Crystals that contain selenium: calculated elastic constant C13, density and longitudinal speed of sound

For 10 crystals that contain selenium we calculated the elastic constant C13, density and longitudinal speed of sound with PBEsol, using VASP 6.6.1, and the results are collected in the table below.

```
crystal             C13 (GPa)  density (g/cm³)  longitudinal speed of sound (km/s)
MgCd3Se3S (R3m)         37.74            4.879                                 3.9
Y4P2Se3 (P-6m2)         24.68            4.660                                 4.3
Zn3Cd3SeS5 (P3m1)       45.80            4.758                                 4.5
Mg3Cd3Te5Se (P3m1)      28.41            4.768                                 3.4
MgSiSe3 (R-3)           37.33            4.574                                 4.9
MgHg2SeS2 (I-4m2)       49.62            6.167                                 3.5
InCuSe2 (I-42d)         54.11            5.786                                 4.0
CaAl2Se4 (I-4)          20.92            3.844                                 3.6
MgCd2SeS2 (P3m1)        39.72            4.306                                 4.3
Cd4Se3S (P-4m2)         48.53            5.455                                 3.7
```

On the whole, crystals with a higher density also tend to have a higher elastic constant C13, although the trend is not without exceptions. Mg3Cd3Te5Se and MgCd2SeS2 run against this tendency. Although the density of Mg3Cd3Te5Se is higher, 4.768 g/cm³ as against 4.306 g/cm³, its elastic constant C13 (28.41 GPa) is lower than that of MgCd2SeS2 (39.72 GPa). Zn3Cd3SeS5 and Mg3Cd3Te5Se differ little in density, at 4.758 g/cm³ and 4.768 g/cm³, but clearly in elastic constant C13, at 45.80 GPa and 28.41 GPa.